Below are net spin moment per atom, surface energy, density of states near the Fermi level and work function of 7 films with (010) faces. All values come from PBE calculations run in VASP.

```
crystal	crystal structure	film	net moment per atom (μB)	surface energy (J/m²)	DOS within 0.2 eV of the Fermi level (states/eV per atom)	work function (eV)
VBiN2F2(010)	Cmmm	15.1 Å	0.130	0.2	0.57	4.877
MnZnPd4(010)	P2_1/m	8.3 Å	0.797	1.4	0.36	4.560
FeNi(010)	P4/mmm	3.6 Å	1.832	2.2	1.37	4.563
Fe2CoPt(010)	Immm	4.3 Å	2.071	1.9	1.04	5.017
Fe3CoNiPd(010)	Amm2	7.4 Å	1.872	2.1	1.07	4.540
Fe2NiPt(010)	C2/m	8.0 Å	1.710	2.0	0.97	4.454
FeCo(010)	P2_1/m	6.0 Å	2.274	2.3	0.95	4.756
```

Crystals with a higher surface energy mostly have a larger net spin moment per atom. The comparison between FeNi(010) and Fe2CoPt(010) breaks the pattern. The surface energy is 2.2 J/m² for FeNi(010) and 1.9 J/m² for Fe2CoPt(010), but the net spin moment per atom of FeNi(010), 1.832 μB, is smaller than the 2.071 μB found for Fe2CoPt(010). Of all entries, FeCo(010) has the highest surface energy at 2.3 J/m², while VBiN2F2(010) has the lowest at 0.2 J/m². Mean surface energy: 2.1 J/m² for the 3 crystals that contain nickel, 1.4 J/m² for the rest.